# Crystals that contain tantalum, densities of states near the Fermi level

We calculated densities of states near the Fermi level for 10 crystals that contain tantalum with LDA, running VASP 6.6.1. The values follow. Relaxation of the structures was done earlier, with PBE+D3(BJ). The mean atomic mass column follows directly from each formula.

```
crystal             mean atomic mass (u)  DOS within 0.2 eV of the Fermi level (states/eV per atom)
Ti2TaSe2S4 (P-3m1)                 62.54                                                      0.359
TaSn2S6 (P-3m1)                    67.86                                                      0.234
TaPtS4 (P2/m)                      84.05                                                      0.553
TaSnSe2S2 (Pm)                     86.95                                                      0.418
ScTaSb2Cl2 (P2/m)                  90.05                                                      0.523
TaMoSe3S (P3m1)                    90.98                                                      0.451
Hf2TaSe2S4 (P-3m1)                 91.57                                                      0.297
TaWTeS3 (P3m1)                     98.09                                                      0.428
TaSbSe4 (Cm)                      103.10                                                      0.346
TaPtAs2I2 (Pm)                    129.95                                                      0.409
```

Knowing the density of states near the Fermi level of a crystal here says little about its mean atomic mass. Density of states near the Fermi level ranges from 0.234 states/eV per atom for TaSn2S6 to 0.553 states/eV per atom for TaPtS4.